This table covers 6 point defects in crystals that contain arsenic. The distance to the site's neighbours and change in volume per atom shown for each were calculated with CHGNet 0.3.0, with the chgnet package as the code.

```
crystal      crystal structure                      defect  mean distance to neighbours (Å)  change in volume (%)
In7As4P3                    R3   O-doped, cell of 28 atoms                            2.225                  -3.1
Al3SbAsP                  P3m1  Se-doped, cell of 24 atoms                            2.634                   1.2
Al3Ga4As7                  R3m  Hg-doped, cell of 42 atoms                            2.663                   1.3
Al2Ga2InAs5                R3m   S-doped, cell of 40 atoms                            2.414                  -1.1
AlGaAsN                   P3m1                       25% C                            1.988                  -7.7
Li5TiAs2N               P4/mmm   V-doped, cell of 36 atoms                            1.972                  -0.9
```

For the change in volume per atom, the range runs from -7.7 % for AlGaAsN with 25% C up to 1.3 % for Hg-doped Al3Ga4As7. As a rule of thumb for this table, the larger the change in volume per atom, the larger the distance to the site's neighbours, although the trend is not strict. The trend does not hold for V-doped Li5TiAs2N and O-doped In7As4P3. The change in volume per atom is -0.9 % for V-doped Li5TiAs2N and -3.1 % for O-doped In7As4P3, while the distance to the site's neighbours is 1.972 Å for V-doped Li5TiAs2N, which is smaller than the 2.225 Å of O-doped In7As4P3.